I ran PET-OMat-S calculations in UPET for 16 crystals of space group I4/mmm that contain sulfur and collected their density and volume per atom in the table below. The mean atomic mass in the table is not a calculated result. It follows from the formula.

| crystal | density (g/cm³) | volume per atom (Å³) | mean atomic mass (u) |
|---|---|---|---|
| Pb3Te2S | 7.673 | 32.8 | 151.48 |
| Pb4TeSe2S | 7.744 | 30.7 | 143.30 |
| Sn3Te2S | 5.876 | 30.3 | 107.23 |
| Sc2MnS4Cl2 | 2.227 | 28.5 | 38.22 |
| Ba2HfS4 | 4.939 | 27.9 | 83.06 |
| Sn3Se2S | 5.626 | 26.9 | 91.02 |
| Sn3SeS2 | 5.332 | 25.9 | 83.20 |
| Sb2TeS2 | 5.580 | 25.9 | 87.05 |
| Cd3Se2S | 6.393 | 22.8 | 87.87 |
| Mg2HgSn2S5 | 4.926 | 21.8 | 64.69 |
| Nd2CuS4 | 5.333 | 21.4 | 68.61 |
| Cu2PbS2 | 7.298 | 18.1 | 79.68 |
| KNi2S2 | 4.041 | 18.1 | 44.12 |
| Li6SeS2 | 2.096 | 16.3 | 20.53 |
| FeCo8Se6S2 | 6.671 | 15.6 | 62.66 |
| BeCu2S2 | 4.580 | 14.5 | 40.04 |

- Of all entries, Pb3Te2S comes out with the largest volume per atom (32.8 Å³). The smallest volume per atom is that of BeCu2S2, at 14.5 Å³.
- Sorting by mean atomic mass roughly sorts by volume per atom too, since higher mean atomic masses tend to come with larger volumes per atom.
- One pair that does not fit is Cu2PbS2 (mean atomic mass 79.68 u, volume per atom 18.1 Å³) and Sc2MnS4Cl2 (mean atomic mass 38.22 u, volume per atom 28.5 Å³). The mean atomic mass of Cu2PbS2 is higher, and still its volume per atom is smaller.
- I see the same break in the pattern for Cd3Se2S compared with Ba2HfS4. Cd3Se2S has a higher mean atomic mass, 87.87 u to 83.06 u, while its volume per atom (22.8 Å³) is smaller than that of Ba2HfS4 (27.9 Å³).
- Averaged over the 4 crystals that contain tellurium, the volume per atom is 29.9 Å³. For the rest it is 21.5 Å³.